Unnamed-code calculations at the PBE level gave the density and volume per atom of the 14 crystals of the CdI2 type listed here. The mean atomic mass is not a calculated result but follows from the formula.

```json
[
  {"crystal": "Li2Rh", "density (g/cm³)": 4.37, "volume per atom (Å³)": 14.8, "mean atomic mass (u)": 39},
  {"crystal": "TiTe2", "density (g/cm³)": 5.92, "volume per atom (Å³)": 28.3, "mean atomic mass (u)": 101},
  {"crystal": "CsTi2", "density (g/cm³)": 4.65, "volume per atom (Å³)": 27.2, "mean atomic mass (u)": 76},
  {"crystal": "PtTe2", "density (g/cm³)": 9.59, "volume per atom (Å³)": 26.0, "mean atomic mass (u)": 150},
  {"crystal": "Sr2Ru", "density (g/cm³)": 4.45, "volume per atom (Å³)": 34.3, "mean atomic mass (u)": 92},
  {"crystal": "WSi2", "density (g/cm³)": 9.02, "volume per atom (Å³)": 14.7, "mean atomic mass (u)": 80},
  {"crystal": "Cd2O", "density (g/cm³)": 7.94, "volume per atom (Å³)": 16.8, "mean atomic mass (u)": 80},
  {"crystal": "Na2Pd", "density (g/cm³)": 3.75, "volume per atom (Å³)": 22.5, "mean atomic mass (u)": 51},
  {"crystal": "Ba2W", "density (g/cm³)": 7.66, "volume per atom (Å³)": 33.1, "mean atomic mass (u)": 153},
  {"crystal": "RuS2", "density (g/cm³)": 5.20, "volume per atom (Å³)": 17.6, "mean atomic mass (u)": 55},
  {"crystal": "Ta2C", "density (g/cm³)": 14.81, "volume per atom (Å³)": 14.0, "mean atomic mass (u)": 125},
  {"crystal": "Zr2B", "density (g/cm³)": 5.66, "volume per atom (Å³)": 18.9, "mean atomic mass (u)": 64},
  {"crystal": "Si2B", "density (g/cm³)": 3.10, "volume per atom (Å³)": 12.0, "mean atomic mass (u)": 22},
  {"crystal": "ZnH2", "density (g/cm³)": 3.21, "volume per atom (Å³)": 11.6, "mean atomic mass (u)": 22}
]
```

The density is highest for Ta2C (14.81 g/cm³) and lowest for Si2B (3.10 g/cm³). The density tends to be higher where the mean atomic mass is higher. Sr2Ru runs against this: its mean atomic mass is higher than that of Zr2B (92 u against 64 u), but its density is lower (4.45 g/cm³ against 5.66 g/cm³). Sr2Ru is less dense than Zr2B although its atoms are heavier, because they take up more room: 34.3 Å³ per atom against 18.9 Å³. Density is mean atomic mass divided by volume per atom, so this accounts for the difference.